### Results for crystals that contain zinc: bulk modulus and mean nearest-neighbour distance

The table lists the bulk modulus and mean nearest-neighbour distance of 10 crystals that contain zinc, as calculated at the LDA level with SIESTA.

```
crystal,structure,bulk modulus (GPa),mean nearest-neighbour distance (Å)
ZnSnO3,R32,186.60,2.02
MgZnNi2,Heusler,173.38,2.48
Mg3ZnO4,Cmmm,172.06,2.09
ZnCu3S4,P-43m,96.56,2.23
MgZn2SeS2,I-4m2,77.59,2.35
Zn6TeS5,P31m,77.41,2.33
Zn2TeS,P3m1,64.71,2.41
ZnCd3Se4,P-43m,63.56,2.51
MgZnSe2,R3m,63.19,2.45
MgZnSe2,P-6m2,63.05,2.51
```

A tendency is observed for the bulk modulus to be lower where the mean nearest-neighbour distance is larger. A departure from this tendency is seen for MgZnNi2 and Zn6TeS5. Although the mean nearest-neighbour distance of MgZnNi2 (2.48 Å) is larger than that of Zn6TeS5 (2.33 Å), its bulk modulus is higher, at 173.38 GPa against 77.41 GPa.